## Log entry: elastic constant C44, elastic constant C11 and minimum optical phonon frequency of crystals that contain boron

The table below lists elastic constant C44, elastic constant C11 and minimum optical phonon frequency for 6 crystals that contain boron, all calculated with WC in SIESTA.

| crystal | structure | C44 (GPa) | C11 (GPa) | min. optical phonon at Γ (cm⁻¹) |
|---|---|---|---|---|
| LaSc3B | Pm-3m | 25.24 | 132.4 | 58.7 |
| Ba2CaB2O6 | R-3m | 11.12 | 168.9 | 46.7 |
| Cd3BN3 | P4/mmm | 23.61 | 210.1 | 51.8 |
| B2SbAs | P3m1 | 81.45 | 253.9 | 104.6 |
| Mg3BN3 | P4/mmm | 22.78 | 272.8 | 148.4 |
| ScNbB4 | P6/mmm | 246.42 | 618.9 | 246.6 |

The elastic constant C44 of ScNbB4 is highest in the table at 246.42 GPa, while that of Ba2CaB2O6 is lowest at 11.12 GPa. Roughly speaking, minimum optical phonon frequency follows elastic constant C44: a higher elastic constant C44 mostly goes with a higher minimum optical phonon frequency. Not every pair follows it. For LaSc3B the elastic constant C44 is 25.24 GPa and for Mg3BN3 it is 22.78 GPa, but the minimum optical phonon frequency of LaSc3B (58.7 cm⁻¹) is lower than that of Mg3BN3 (148.4 cm⁻¹).